### Table of formation energy and net spin moment per atom: crystals that contain hafnium

This table holds formation energy and net spin moment per atom of 6 crystals that contain hafnium, all worked out by calculation in VASP 6.6.1 with PBE.

| crystal | structure | formation energy (eV/atom) | net moment per atom (μB) |
|---|---|---|---|
| HfCoSi | Pnma | -0.853 | 0.000 |
| Hf3FeSi3 | Pnma | -0.772 | 0.000 |
| Sc2Hf2Co4Ge7 | I4/mmm | -0.590 | 0.000 |
| HfNiAu3 | Pnma | -0.376 | 0.000 |
| HfFe | WC type | 0.171 | 0.000 |
| Li16Hf6Fe7 | Fm-3m | 0.418 | 0.482 |

Li16Hf6Fe7 has the highest formation energy in the table, at 0.418 eV/atom, and HfCoSi the lowest, at -0.853 eV/atom. On the whole, the formation energy is higher where the net spin moment per atom is larger. The 3 crystals that contain iron have a mean formation energy of -0.061 eV/atom. The others average -0.606 eV/atom.